Entries: 6 crystals of space group P3m1. For each, band gap and effective hole mass as calculated with LDA (GPAW 26.7.0).

```
crystal      band gap (eV)  hole mass (mₑ)
Al3GaTe2Se2           0.63             0.3
CdPbTe2               0.51             0.4
Si5SnC6               0.72             0.6
TiSi7C8               0.80             0.9
Sn3SeS5               0.70             0.6
CuBiPCl               0.31             0.5
```

- Of all entries, TiSi7C8 has the largest band gap and CuBiPCl the smallest (0.80 eV and 0.31 eV).
- Where the effective hole mass is larger, the band gap is mostly larger too.
- CuBiPCl vs Al3GaTe2Se2: the effective hole mass of CuBiPCl is larger (0.5 mₑ vs 0.3 mₑ), its band gap smaller (0.31 eV vs 0.63 eV). Contrary to the trend.

With LDA, band gaps are typically underestimated relative to measurement.